### Memo on surface energy, net spin moment per atom and work function of films that contain cobalt

Below are the surface energy, net spin moment per atom and work function for 13 films that contain cobalt. All values come from LDA calculations that I ran in VASP.

| crystal | crystal structure | film | surface energy (J/m²) | net moment per atom (μB) | work function (eV) |
|---|---|---|---|---|---|
| Fe3CoB2(110) | Fmm2 | 8.8 Å | 3.43 | 0.97 | 4.8 |
| CoRh(100) | Pmmn | 9.1 Å | 3.07 | 0.94 | 5.0 |
| FeCoNi(010) | Imm2 | 8.7 Å | 3.05 | 1.52 | 5.1 |
| Fe2Co(010) | Cmmm | 5.9 Å | 2.89 | 2.20 | 5.2 |
| FeCo(110) | CsCl type | 7.8 Å | 2.81 | 2.13 | 5.3 |
| Fe2CoCu(110) | Pmmm | 6.0 Å | 2.65 | 1.51 | 5.3 |
| Co2Ni2Pd(110) | I4mm | 5.3 Å | 2.64 | 1.04 | 5.2 |
| VAlFeCo(110) | F-43m | 4.0 Å | 2.62 | 0.00 | 4.9 |
| TiMnCo2(110) | Heusler | 4.0 Å | 2.50 | 0.83 | 4.6 |
| Fe2CoNi(110) | P4/mmm | 4.0 Å | 2.45 | 1.97 | 5.2 |
| CoPd(10-10) | P-3m1 | 9.1 Å | 2.05 | 1.01 | 5.4 |
| CrCoAs(100) | P4/nmm | 3.5 Å | 1.99 | 0.00 | 5.0 |
| CoAg(11-20) | WC type | 6.6 Å | 1.43 | 0.80 | 4.7 |

CoPd(10-10) has the largest work function in the table, at 5.4 eV, and TiMnCo2(110) the smallest work function, at 4.6 eV. Sorting the table by net spin moment per atom puts most crystals in a similar order by work function, so a larger net spin moment per atom usually means a larger work function. I find that Fe2Co(010) and CoPd(10-10) break the tendency. Fe2Co(010) has the larger net spin moment per atom (2.20 μB to 1.01 μB), while its work function, 5.2 eV, is smaller than that of CoPd(10-10), 5.4 eV.